The following table covers 16 crystals of three elements. The mean nearest-neighbour distance and effective hole mass given there were calculated in VASP with PBE+D3.

```
crystal	structure	mean nearest-neighbour distance (Å)	hole mass (mₑ)
GaAlN2	P3m1	1.9154	0.6
B2SbP	R3m	2.0302	0.3
ZnGeN2	R-3m	2.0876	0.6
Mg4CdO5	Immm	2.1023	1.8
Cd3Cl4F2	I4/mmm	2.3618	0.9
Ga4AsP3	Amm2	2.3789	0.2
Ga3InS4	P3m1	2.3976	0.4
Al4Se3S	P3m1	2.4250	0.5
Na3ClO	Pm-3m	2.4314	1.7
Na3IO	Pm-3m	2.5354	1.3
In5AsP4	I-4	2.5708	0.1
In2SeS	P-6m2	2.6029	0.2
In4Se3S	P3m1	2.6354	0.1
SnSeS	P3m1	2.6477	0.7
CsRb3H4	Pm-3m	3.0495	0.8
K2BrCl	P4/mmm	3.2742	1.5
```

The largest mean nearest-neighbour distance belongs to K2BrCl (3.2742 Å), and the smallest mean nearest-neighbour distance to GaAlN2 (1.9154 Å). The effective hole mass does not follow the mean nearest-neighbour distance in any clear way here.